## Calculated longitudinal speed of sound and Debye temperature of crystals that contain silicon

Using VASP at the PBEsol level, we obtain the longitudinal speed of sound and Debye temperature for 10 crystals that contain silicon. The table below summarizes them.

```
crystal                longitudinal speed of sound (km/s)  elastic Debye temperature (K)
Si3C (Cmcm)                                         8.487                         617.39
WMo3Si8 (Immm)                                      8.133                         711.26
Si9Ge (Imm2)                                        8.049                         577.80
RuSi (CsCl type)                                    7.110                         536.73
AlRu3Si2 (P-3m1)                                    7.094                         550.07
BaMg2Si2 (I4/mmm)                                   5.584                         396.23
HfSiC2 (P-4m2)                                      5.535                         324.72
HfWSi (Ima2)                                        5.187                         381.94
Pt2Si (I4/mmm)                                      4.616                         287.85
MgSiSbAs (I2_12_12_1)                               4.594                         267.32
```

Among these crystals, WMo3Si8 has the highest Debye temperature, 711.26 K, and MgSiSbAs the lowest, 267.32 K. As a rule, though not without exception, the crystals with the higher Debye temperature also show the higher longitudinal speed of sound. WMo3Si8 and Si3C depart from the trend. With a Debye temperature of 711.26 K, WMo3Si8 exceeds Si3C (617.39 K), yet the longitudinal speed of sound of WMo3Si8, 8.133 km/s, is lower than that of Si3C, 8.487 km/s.